Computed minimum optical phonon frequency, elastic constant C33 and elastic constant C11 of crystals of three elements

The minimum optical phonon frequency, elastic constant C33 and elastic constant C11 shown here for 11 crystals of three elements come from MACE-MPA-0 calculations run in MACE.

```
crystal    structure  min. optical phonon at Γ (cm⁻¹)  C33 (GPa)  C11 (GPa)
TiAl3O6           R3                              217     327.01      408.2
TiSi3C4        P-4m2                              157     291.30      352.3
TaCr3Si4          R3                              108     354.79      279.6
MnFeGe4         I422                              107     168.10      170.0
Fe3Ni3Pt2       P4mm                               90     292.17      255.0
LaCeH6          R-3m                               84     192.75      164.7
LuPdGe        P6_3mc                               84     127.07      188.3
SrPI            I4mm                               45      28.12       68.3
ZnSnSb2        I-42d                               42      63.18       54.4
ZrSiC2           R3m                               39     238.20      110.8
InAuSn        I4/mmm                               21      83.21       63.1
```

With 217 cm⁻¹, TiAl3O6 has the highest minimum optical phonon frequency listed, while InAuSn has the lowest at 21 cm⁻¹. In most cases, the crystals whose minimum optical phonon frequency is higher also have a higher elastic constant C11. One exception is MnFeGe4: its minimum optical phonon frequency is higher than that of Fe3Ni3Pt2 (107 cm⁻¹ against 90 cm⁻¹), yet its elastic constant C11 is lower (170.0 GPa against 255.0 GPa).